The table below lists the outward shift of the neighbours and density of states near the Fermi level of 14 niobium vacancies in crystals that contain nitrogen, as calculated with PBE in VASP 6.6.1.

```
crystal     crystal structure                                                                    defect  mean outward shift of neighbours (Å)  DOS within 0.4 eV of the Fermi level (states/eV per atom)
TaNbCN                    P-6                                Nb vacancy (6-fold site), cell of 35 atoms                                 0.086                                                        0.4
Ti2NbN3                I4/mmm                                              Nb vacancy, cell of 29 atoms                                 0.023                                                        0.4
NbV2N3                  P-6m2                                              Nb vacancy, cell of 23 atoms                                 0.059                                                        0.4
ZrNbCN                 P4/mmm                                              Nb vacancy, cell of 31 atoms                                 0.081                                                        0.4
Ti2NbCN2                 P3m1                                              Nb vacancy, cell of 23 atoms                                 0.037                                                        0.3
HfNbCN                 P4/mmm                                              Nb vacancy, cell of 31 atoms                                 0.046                                                        0.3
Hf2TaNbN4                P3m1                                              Nb vacancy, cell of 31 atoms                                 0.069                                                        0.3
TaNb2N3                 P-6m2                                              Nb vacancy, cell of 23 atoms                                 0.087                                                        0.3
Nb5CN4                   I4/m                        Nb vacancy (next to 2 C and 4 N), cell of 29 atoms                                -0.034                                                        0.3
ZrHf3Nb2N6               P3m1                                Nb vacancy (site 1 of 2), cell of 35 atoms                                 0.019                                                        0.3
Hf5Nb3N8                 P2/m                                Nb vacancy (site 1 of 2), cell of 31 atoms                                 0.018                                                        0.3
NbN                      Amm2  Nb vacancy, −0.75% biaxial strain in the (11-20) plane, cell of 31 atoms                                 0.110                                                        0.2
TaNbN2                     Cm                                Nb vacancy (site 1 of 2), cell of 23 atoms                                 0.129                                                        0.2
Ta2NbN3                   P-6                                              Nb vacancy, cell of 35 atoms                                 0.060                                                        0.2
```

The outward shift of the neighbours and the density of states near the Fermi level of these crystals do not appear to be related in any clear way. The outward shift of the neighbours ranges from -0.034 Å for the Nb vacancy in Nb5CN4 to 0.129 Å for the Nb vacancy in TaNbN2.